Calculations with SevenNet-0 in SevenNet 0.13.0 supply the defect formation energy and outward shift of the neighbours of 9 point defects in crystals that contain silver, which the following table sets side by side.

```
crystal     crystal structure                                                       defect  defect formation energy (eV)  mean outward shift of neighbours (Å)
Ag12Sn3Sb                Pmm2                   Ag vacancy (site 5 of 8), cell of 31 atoms                          0.09                                 -0.04
Al2CuAgO4               P-6m2                                 Ag vacancy, cell of 31 atoms                          0.27                                  0.05
ScAgSn                  P-62m  Sc-on-Sn antisite (next to 6 Ag and 3 Sc), cell of 27 atoms                          1.21                                  0.04
AlAgTeSe           I2_12_12_1                          Al-on-Te antisite, cell of 32 atoms                          2.13                                 -0.08
Sr2AgPtAs2              P-6m2                          Pt-on-Ag antisite, cell of 24 atoms                         -0.70                                 -0.07
AlAg                   P4/mmm          Ag-on-Al antisite (next to 12 Al), cell of 24 atoms                         -0.07                                  0.01
Ag5Pb2O6                P-31m                                  O vacancy, cell of 25 atoms                          1.62                                 -0.06
InAgSe2                 I-42d                          Ag-on-Se antisite, cell of 32 atoms                          2.08                                  0.11
InAg6Sn                  Pmm2                                 Sn vacancy, cell of 31 atoms                         -0.23                                 -0.08
```

This set of crystals reveals no clear connection between the defect formation energy and the outward shift of the neighbours.

The defects carry no charge. Their energies treat atoms as exchanged with the pure elements.